For 9 crystals of space group Pmm2, band gaps as calculated with HSE03 using VASP. Prior structure relaxation: r2SCAN. The mean atomic mass is not a calculated result. It follows from the formula.

| crystal | band gap (eV) | mean atomic mass (u) |
|---|---|---|
| SrCaAsI | 1.15 | 82 |
| InCuSeS | 0.73 | 72 |
| ScNbPb2O6 | 3.24 | 65 |
| GaCuSeS | 1.09 | 61 |
| Al4SbAs3 | 1.35 | 57 |
| Ba2TiSnO6 | 3.38 | 54 |
| AlCuSeS | 2.04 | 50 |
| GaBAsN | 0.00 | 42 |
| BaCaTi2O6 | 3.14 | 37 |

Between mean atomic mass and band gap there is no clear trend in these data. Going down the group in AlCuSeS 2.04 eV, GaCuSeS 1.09 eV, InCuSeS 0.73 eV, band gap falls at every step. Averaged over the 3 crystals that contain oxygen, band gap is 3.25 eV. The remaining crystals average 1.06 eV.

Some of these crystals exist only on paper, and calculations of this kind cannot tell whether they can be made.